Results for crystals that contain phosphorus: Poisson's ratio and elastic constant C13

The table lists the Poisson's ratio and elastic constant C13 of 11 crystals that contain phosphorus, calculated with HSE06 in VASP.

| crystal | Poisson's ratio | C13 (GPa) |
|---|---|---|
| Al4GaAs3P2 (I-4m2) | 0.25 | 57.75 |
| ScCdPS (R3m) | 0.39 | 48.82 |
| B2AsP (P-4m2) | 0.13 | 73.89 |
| SrMg2AsP (P3m1) | 0.20 | 27.11 |
| InP (wurtzite) | 0.27 | 34.64 |
| AlCdPS (R3m) | 0.30 | 45.48 |
| GaP (wurtzite) | 0.24 | 36.90 |
| B2PN (P-4m2) | 0.14 | 117.94 |
| CdGeP2 (I-42d) | 0.27 | 58.10 |
| CsZnP (P-6m2) | 0.22 | 7.83 |
| CaMg2AsP (P3m1) | 0.21 | 27.91 |

There is no clear relation between Poisson's ratio and elastic constant C13 in this table. The 3 crystals that contain cadmium have a mean Poisson's ratio of 0.32. For the others, the mean is 0.21.